## Computed effective electron mass and minimum direct gap for crystals of space group Pmm2 that contain oxygen

The table below has 19 crystals of space group Pmm2 that contain oxygen in it. The columns are effective electron mass and minimum direct gap. None of it is measured. It all comes from PBEsol runs in VASP 6.6.1.

| crystal | electron mass (mₑ) | minimum direct gap (eV) |
|---|---|---|
| Sr2NbSbO6 | 1.88 | 1.30 |
| SrMgHfTiO6 | 0.77 | 2.74 |
| LiScHf2O6 | 0.73 | 3.49 |
| W3SeO12 | 0.67 | 1.03 |
| NbSn2BiO6 | 0.66 | 1.73 |
| KLaHf2O6 | 0.63 | 3.71 |
| SnPbBi2O6 | 0.57 | 0.97 |
| Ba2SrZr3O9 | 0.56 | 3.43 |
| TiPbBi2O6 | 0.55 | 1.51 |
| LiZr2AlO6 | 0.54 | 2.37 |
| Hf3SiO8 | 0.52 | 2.70 |
| NaYZr2O6 | 0.51 | 3.48 |
| Zr2GaAuO6 | 0.50 | 0.59 |
| LiHf2AlO6 | 0.48 | 2.63 |
| Mg2TiSnO6 | 0.46 | 2.32 |
| Hf3SnO8 | 0.45 | 2.80 |
| LaTaSn2O6 | 0.38 | 1.24 |
| Zr2SnPbO6 | 0.35 | 1.73 |
| CaSn2PbO6 | 0.27 | 2.23 |

Sort by the effective electron mass and look at the minimum direct gap. It jumps around. No clear relation. SnPbBi2O6 and Ba2SrZr3O9 have nearly equal effective electron masses, 0.57 mₑ and 0.56 mₑ. Their minimum direct gaps differ clearly, 0.97 eV and 3.43 eV.

Which crystal has the largest effective electron mass? That's Sr2NbSbO6, at 1.88 mₑ. The smallest belongs to CaSn2PbO6, at 0.27 mₑ. Split the table. The 3 crystals that contain strontium have a mean effective electron mass of 1.07 mₑ. The others have 0.52 mₑ.